All entries in the table come from MACE-MPA-0 calculations in MACE and give the mean nearest-neighbour distance, maximum zone-centre phonon frequency without LO shift and Debye temperature of 16 crystals of space group P2_1/c.

| crystal | mean nearest-neighbour distance (Å) | max. phonon at Γ, no LO shift (cm⁻¹) | elastic Debye temperature (K) |
|---|---|---|---|
| CoCuTe4 | 2.606 | 210.3 | 262.1 |
| TaRuSe4 | 2.518 | 212.5 | 302.3 |
| TaRuS4 | 2.388 | 347.7 | 390.7 |
| ZnAg2O2 | 2.072 | 544.5 | 174.5 |
| IrRuO4 | 2.019 | 564.0 | 536.2 |
| TiNbO4 | 2.013 | 575.2 | 566.8 |
| CaLa2TiO6 | 2.102 | 638.3 | 466.5 |
| CaLa2HfO6 | 2.173 | 640.1 | 408.7 |
| VWO4 | 1.992 | 647.5 | 457.1 |
| MgSc2GeO6 | 1.959 | 662.2 | 663.6 |
| TaRuO4 | 2.032 | 693.2 | 482.4 |
| Ca2GeO4 | 1.935 | 734.7 | 426.3 |
| ScNbO4 | 2.021 | 749.8 | 640.0 |
| NbAlO4 | 1.906 | 758.5 | 675.0 |
| HfGeO4 | 1.942 | 758.9 | 525.3 |
| YNbO4 | 2.038 | 769.3 | 547.3 |

Crystals with a higher Debye temperature tend to have a smaller mean nearest-neighbour distance. Compared with Ca2GeO4, ScNbO4 has a higher Debye temperature (640.0 K versus 426.3 K) and yet a larger mean nearest-neighbour distance (2.021 Å versus 1.935 Å). The comparison of YNbO4 with VWO4 also runs against the tendency. YNbO4 has a higher Debye temperature, 547.3 K compared with 457.1 K, while its mean nearest-neighbour distance, 2.038 Å, is larger than that of VWO4, 1.992 Å. The mean Debye temperature is 505.4 K among the 13 crystals that contain oxygen and 318.4 K among the rest. In the series TaRuO4 482.4 K, TaRuS4 390.7 K, TaRuSe4 302.3 K, one element moves down its group, and the Debye temperature decreases with every step.